For this exercise we calculated the gap between filled and empty levels and maximum atomic spin moment of 6 point defects in crystals that contain antimony with rVV10, using the unnamed plane-wave code, and collected the results in the table.

```
crystal      crystal structure                                      defect  gap between filled and empty levels (eV)  max. spin moment of an atom (μB)
Sb2Te2Se                  R-3m                  Mn-doped, cell of 35 atoms                                     0.000                              3.83
MnSbS3                     R-3          S-on-Sb antisite, cell of 30 atoms                                     0.000                              2.55
Sb2S3                     Pnma                  Mo-doped, cell of 40 atoms                                     0.344                              1.88
GeSb2Te4                   R3m                   W-doped, cell of 28 atoms                                     0.021                              1.74
Sb2Te3                    R-3m    far pair of Nb dopants, cell of 35 atoms                                     0.000                              1.35
GeBi2Sb2Te7               P3m1  Bi vacancy (site 1 of 2), cell of 47 atoms                                     0.000                              0.10
```

The gap between filled and empty levels does not follow the maximum atomic spin moment in any recognisable way in this set. The maximum atomic spin moment is largest for Mn-doped Sb2Te2Se, at 3.83 μB, and smallest for the Bi vacancy in GeBi2Sb2Te7, at 0.10 μB.